### Calculated elastic constant C33 and mean nearest-neighbour distance of crystals of space group P-42_1m

Using SevenNet with SevenNet-0, I obtained the elastic constant C33 and mean nearest-neighbour distance of 10 crystals of space group P-42_1m, listed in the table below.

```
crystal	C33 (GPa)	mean nearest-neighbour distance (Å)
TiSiO4	560	1.816
HfGeO4	426	1.949
PtIrO4	422	1.990
MgAs2O6	343	1.807
TiRuO4	332	1.949
MgSb2O6	261	1.962
MgBi2O6	206	2.111
Y2Si3P4O3	112	2.012
Y2Si3As4O3	60	2.070
TlBiF4	53	2.324
```

The elastic constant C33 and the mean nearest-neighbour distance mostly move in opposite directions in this table: a higher elastic constant C33 usually goes with a smaller mean nearest-neighbour distance. For HfGeO4 and MgAs2O6, the trend is reversed: HfGeO4 has the higher elastic constant C33 of the two (426 GPa and 343 GPa), but the mean nearest-neighbour distance of HfGeO4 (1.949 Å) is larger than that of MgAs2O6 (1.807 Å). The comparison of PtIrO4 with TiRuO4 gives another exception. The elastic constant C33 of PtIrO4, 422 GPa, is higher than the 332 GPa of TiRuO4, whereas the mean nearest-neighbour distance of PtIrO4, 1.990 Å, is larger than the 1.949 Å of TiRuO4. For the series MgAs2O6 343 GPa, MgSb2O6 261 GPa, MgBi2O6 206 GPa, in which a single element moves down its group, I find an elastic constant C33 that decreases at each step. The lowest elastic constant C33 in this set is that of TlBiF4 (53 GPa), and the highest is that of TiSiO4 (560 GPa).